Table: mean nearest-neighbour distance, formation energy and band gap of crystals of space group Fm-3m

This table holds mean nearest-neighbour distance, formation energy and band gap of 14 crystals of space group Fm-3m, each computed with PBE using ABINIT 10.8.3.

```
crystal,mean nearest-neighbour distance (Å),formation energy (eV/atom),band gap (eV)
Ca2SbPO6,1.991,-1.9809,2.05
Pb2SbPO6,2.025,-1.2157,1.94
Mg2TaAlO6,2.033,-2.4541,1.64
BaCaTi2O6,2.140,-3.0567,1.82
Sr2TiSnO6,2.147,-2.6294,3.13
ZrNbPb2O6,2.213,-2.1669,0.00
BaCaHf2O6,2.248,-3.2530,3.68
BaCaZr2O6,2.267,-3.1650,3.23
TaV3,2.675,0.0446,0.00
Ta3V,2.815,0.0504,0.00
Ti3Nb,2.831,0.0742,0.00
YAg3,3.002,-0.2375,0.00
YCd3,3.116,-0.2826,0.00
TlPb3,3.463,0.0303,0.00
```

The band gap tends to fall as the formation energy rises, with some exceptions. Not every pair follows this. For Ca2SbPO6 the formation energy is -1.9809 eV/atom, for Mg2TaAlO6 it is -2.4541 eV/atom, yet the band gap of Ca2SbPO6, at 2.05 eV, is larger than the 1.64 eV of Mg2TaAlO6.

The formation energy spans -3.2530 eV/atom (BaCaHf2O6) to 0.0742 eV/atom (Ti3Nb). Along BaCaTi2O6 -3.0567 eV/atom, BaCaZr2O6 -3.1650 eV/atom, BaCaHf2O6 -3.2530 eV/atom, one element moves down its group and the formation energy falls at each step. Averaged over the 8 crystals that contain oxygen, the formation energy is -2.4902 eV/atom, against -0.0534 eV/atom for the remaining ones.